**Computed minimum direct gap, c/a ratio and width of the top valence band for crystals that contain silicon**

Calculations with r2SCAN in the unnamed code have now been completed for 9 crystals that contain silicon, and the table presents the resulting minimum direct gap, c/a ratio and width of the top valence band.

| crystal | structure | minimum direct gap (eV) | c/a | top valence band width (eV) |
|---|---|---|---|---|
| SiC | wurtzite | 4.5 | 1.64 | 4.0 |
| SiGe | wurtzite | 0.8 | 1.65 | 3.6 |
| CaAlSiH | P3m1 | 1.4 | 1.15 | 2.0 |
| ZnSiP2 | chalcopyrite | 1.6 | 1.95 | 1.3 |
| ZrSiO4 | I4_1/amd | 5.5 | 0.90 | 0.9 |
| SiS2 | I-42d | 3.7 | 1.56 | 0.6 |
| SiO2 | P4_12_12 | 6.3 | 1.39 | 0.6 |
| SiO2 | P3_221 | 6.9 | 1.10 | 0.6 |
| SiO2 | P3_121 | 6.9 | 1.10 | 0.6 |

In general, the larger the minimum direct gap, the smaller the c/a ratio, with some exceptions. The comparison of SiC with CaAlSiH runs against this tendency. Although the minimum direct gap of SiC is larger, at 4.5 eV compared with 1.4 eV, its c/a ratio of 1.64 is larger than the 1.15 of CaAlSiH. At the upper end of the range, ZnSiP2 reaches a c/a ratio of 1.95. At the lower end stands ZrSiO4, with 0.90. The 4 crystals that contain oxygen have a mean c/a ratio of 1.12, compared with 1.59 for the others.